## Maximum atomic spin moments for a set of crystals of space group C2/m

In the table below, 8 crystals of space group C2/m are listed together with their maximum atomic spin moments, which were calculated with LDA using SIESTA 5.4.2. Prior to these calculations, all structures were relaxed with PBE. It should be noted that the mean atomic mass is taken from the formula rather than from the calculations.

\begin{tabular}{lrr}
\hline
crystal & mean atomic mass (u) & max. spin moment of an atom (μB) \\
\hline
CaMn5S6 & 42.3 & 4.27 \\
Zn13Fe & 64.7 & 0.53 \\
Co2Ir & 103.4 & 1.50 \\
CrPdO2 & 47.6 & 2.47 \\
CoIr & 125.6 & 1.32 \\
MnGeS2 & 47.9 & 4.30 \\
FeCo3 & 58.2 & 2.55 \\
Fe2Co5 & 58.1 & 2.54 \\
\hline
\end{tabular}

Crystals with a larger maximum atomic spin moment mostly have a lower mean atomic mass. FeCo3 and CrPdO2 run against this tendency. Although FeCo3 has the larger maximum atomic spin moment (2.55 μB, compared with 2.47 μB for CrPdO2), its mean atomic mass of 58.2 u is higher than the 47.6 u of CrPdO2. The maximum atomic spin moment ranges from 0.53 μB for Zn13Fe to 4.30 μB for MnGeS2.